# Young's modulus and elastic constant C12 of crystals that contain titanium

Let's start with the table. It has 13 crystals that contain titanium, and the Young's modulus and elastic constant C12 for each come from calculations with SevenNet-l3i5 in SevenNet 0.13.0.

```
crystal      structure  Young's modulus (GPa)  C12 (GPa)
TiAlSb2          P-4m2                  26.05         37
LaTiAgO4          I4mm                  99.66         72
SrTiO3             R3m                 111.51         85
Zr2Hf2TiS10       R-3m                 115.15        102
Ti3Ni2           P-3m1                  66.78        109
ZrTiMn2O6           R3                 133.93        136
TiIn3N4          Pm-3m                 202.63        137
ZrTiCo2O6           R3                 122.05        148
TiTa2Co9         P-3m1                 192.15        162
TiNbAl2Ru4        R-3m                 168.64        166
TiN          rock salt                 362.26        181
Ti2NbMoN4         P3m1                 303.36        204
TiMoN2        P6_3/mmc                 240.60        228
```

For elastic constant C12, the two ends are TiMoN2 at 228 GPa and TiAlSb2 at 37 GPa. There's a tendency here. Where the Young's modulus is higher, the elastic constant C12 is usually higher as well. Against the trend, SrTiO3 has a higher Young's modulus than Ti3Ni2, 111.51 GPa against 66.78 GPa, and an elastic constant C12 that is lower, 85 GPa against 109 GPa. Averaged over the 4 crystals that contain nitrogen, the elastic constant C12 is 188 GPa, while the others come to 113 GPa.